Screening of point defects in crystals that contain zirconium by change in volume per atom, distance to the site's neighbours and density of states near the Fermi level

For this screening we calculated the change in volume per atom, distance to the site's neighbours and density of states near the Fermi level of 10 point defects in crystals that contain zirconium using PBEsol as implemented in Quantum ESPRESSO 7.5, and the results are collected in the table.

| crystal | crystal structure | defect | change in volume (%) | mean distance to neighbours (Å) | DOS within 0.4 eV of the Fermi level (states/eV per atom) |
|---|---|---|---|---|---|
| Zr3HfN4 | P-3m1 | 16.7% Ti | -2.51 | 2.1936 | 0.274 |
| Zr3N2 | R-3c | C-doped, cell of 30 atoms | 0.54 | 2.2876 | 0.480 |
| Zr4Hf3C2N5 | I4mm | 20% O | -0.03 | 2.2986 | 0.295 |
| Zr3Hf2TiN6 | P3m1 | 16.7% O | 0.06 | 2.3087 | 0.349 |
| Zr5HfN6 | P-6m2 | 16.7% B | 3.25 | 2.3369 | 0.367 |
| Zr4C3N | R-3m | B-doped, cell of 32 atoms | 0.64 | 2.3558 | 0.172 |
| ZrNi2 | cubic Laves | 25% Fe | -0.23 | 2.4340 | 1.129 |
| Ba2ZrNbO6 | P4/mmm | 8.33% Cl | 4.80 | 2.4678 | 0.250 |
| ZrV2 | cubic Laves | Hf-doped, cell of 24 atoms | -0.16 | 3.0257 | 1.816 |
| ZrHf3Al2N2 | P3m1 | 25% Ga | -0.43 | 3.0258 | 0.338 |

Across this set, knowing the change in volume per atom of a crystal says little about its density of states near the Fermi level. The density of states near the Fermi level spans from 0.172 states/eV per atom for B-doped Zr4C3N up to 1.816 states/eV per atom for Hf-doped ZrV2. The mean density of states near the Fermi level is 0.325 states/eV per atom among the 7 crystals that contain nitrogen and 1.065 states/eV per atom among the rest.